**Computed change in volume per atom, substitution energy and distance to the site's neighbours for a set of germanium-doped crystals**

For 8 germanium-doped crystals, the change in volume per atom, substitution energy and distance to the site's neighbours listed here were obtained from calculations with r2SCAN+D3(BJ), carried out in the unnamed plane-wave code.

```json
[
  {"crystal": "GaAgBrN", "crystal structure": "R3m", "defect": "Ge-doped, cell of 28 atoms", "change in volume (%)": 0.9, "substitution energy (eV)": 1.59, "mean distance to neighbours (Å)": 1.9038},
  {"crystal": "GaB5As6", "crystal structure": "Cm", "defect": "Ge-doped, cell of 36 atoms", "change in volume (%)": -0.3, "substitution energy (eV)": 0.72, "mean distance to neighbours (Å)": 2.0798},
  {"crystal": "In3Te4", "crystal structure": "R-3m", "defect": "Ge-doped, cell of 28 atoms", "change in volume (%)": -0.6, "substitution energy (eV)": 0.91, "mean distance to neighbours (Å)": 2.9702},
  {"crystal": "CdCu2SiS4", "crystal structure": "Pmn2_1", "defect": "Ge-doped, cell of 32 atoms", "change in volume (%)": 0.9, "substitution energy (eV)": 1.01, "mean distance to neighbours (Å)": 2.2312},
  {"crystal": "Nb3In", "crystal structure": "Pm-3n", "defect": "Ge-doped, cell of 32 atoms", "change in volume (%)": -1.0, "substitution energy (eV)": -1.16, "mean distance to neighbours (Å)": 2.8579},
  {"crystal": "SiC", "crystal structure": "P6_3mc", "defect": "Ge-doped, cell of 48 atoms", "change in volume (%)": 3.5, "substitution energy (eV)": 5.25, "mean distance to neighbours (Å)": 2.1359},
  {"crystal": "ZnS", "crystal structure": "P6_3mc", "defect": "Ge-doped, cell of 48 atoms", "change in volume (%)": 0.7, "substitution energy (eV)": 4.63, "mean distance to neighbours (Å)": 2.4322},
  {"crystal": "YSc2InN4", "crystal structure": "I-4m2", "defect": "Ge-doped, −0.75% biaxial strain in the (001) plane, cell of 40 atoms", "change in volume (%)": 0.0, "substitution energy (eV)": 1.64, "mean distance to neighbours (Å)": 2.2832}
]
```

In general, a larger change in volume per atom is accompanied by a higher substitution energy, though the relation is not strict. Compare Ge-doped CdCu2SiS4 and Ge-doped YSc2InN4: the change in volume per atom is larger for Ge-doped CdCu2SiS4 (0.9 % against 0.0 %), whereas the substitution energy of Ge-doped CdCu2SiS4 is lower (1.01 eV against 1.64 eV). This does not follow the tendency. The mean substitution energy is 0.46 eV for the 3 crystals that contain indium, as against 2.64 eV for the rest of the table.